Computed mean nearest-neighbour distance and minimum direct gap in sheets that contain selenium

Below are 15 sheets that contain selenium. Their mean nearest-neighbour distance and minimum direct gap come from PBE calculations run in Quantum ESPRESSO 7.5.

| crystal | mean nearest-neighbour distance (Å) | minimum direct gap (eV) |
|---|---|---|
| In2Se3 | 2.737 | 0.689 |
| ScSbTe2Se | 2.907 | 0.909 |
| Sb2TeSe2 | 2.930 | 0.990 |
| Sb2Te2Se | 2.975 | 0.877 |
| BiSb3Se6 | 2.652 | 0.964 |
| Mo3Se2S4 | 2.441 | 1.587 |
| Bi2TeSe2 | 2.969 | 1.188 |
| Ga2SbPSe6 | 2.452 | 1.152 |
| Sb4Se3S3 | 2.581 | 1.214 |
| ZrSeS | 2.615 | 1.262 |
| InSbSe3 | 2.792 | 1.233 |
| BeSiSeC | 1.949 | 1.861 |
| GaInSeS | 2.528 | 1.290 |
| InBiTeSe2 | 2.871 | 0.986 |
| W2Se3S | 2.483 | 1.600 |

The mean nearest-neighbour distance is largest for Sb2Te2Se (2.975 Å) and smallest for BeSiSeC (1.949 Å). In most cases a crystal whose mean nearest-neighbour distance is larger than another's has a minimum direct gap that is smaller. Compare Bi2TeSe2 and In2Se3: the mean nearest-neighbour distance is 2.969 Å for Bi2TeSe2 and 2.737 Å for In2Se3, while the minimum direct gap is 1.188 eV and 0.689 eV. So here the larger mean nearest-neighbour distance goes with the larger minimum direct gap.